For 6 sheets that contain rhenium, the band gap and maximum atomic spin moment were calculated with PBE in VASP and collected in the table below. All crystal structures came from an earlier relaxation with PBEsol.

| crystal | band gap (eV) | max. spin moment of an atom (μB) |
|---|---|---|
| Na2ReI4Br2 | 1.0 | 2.32 |
| Na2ReBr6 | 1.2 | 2.34 |
| Na2ReI3Br3 | 1.0 | 2.32 |
| ReW2MoSeS7 | 0.0 | 0.50 |
| Na2ReI6 | 1.0 | 2.30 |
| Na2ReIBr5 | 1.1 | 2.33 |

At the two ends of the range of maximum atomic spin moment stood Na2ReBr6 with 2.34 μB and ReW2MoSeS7 with 0.50 μB. Where the band gap was larger, the maximum atomic spin moment was mostly larger too.